We calculate the band gap and mean nearest-neighbour distance of 10 crystals that contain tellurium with PBE+D3(BJ), using GPAW 26.7.0, and collect the results below.

| crystal | structure | band gap (eV) | mean nearest-neighbour distance (Å) |
|---|---|---|---|
| Bi4Te5Se | P2/m | 0.15 | 3.068 |
| GaInSb2Te2Se4 | Cm | 0.00 | 2.790 |
| WMo3Te8 | Pm | 0.00 | 2.727 |
| Bi2Te2O | P4/nmm | 0.53 | 2.721 |
| W3MoTe7Se | Pm | 0.00 | 2.711 |
| VPtTe4 | P2/m | 0.00 | 2.690 |
| In6Te2SeS3 | Cm | 0.28 | 2.631 |
| Al5Ga2InTe3Se5 | Pm | 0.85 | 2.510 |
| Ga4Te2SeS | Pm | 0.50 | 2.482 |
| NbVTeS3 | P3m1 | 0.00 | 2.459 |

For the 3 crystals that contain gallium, the band gap averages 0.45 eV. The rest average 0.14 eV. The band gap gives no useful indication of the mean nearest-neighbour distance here.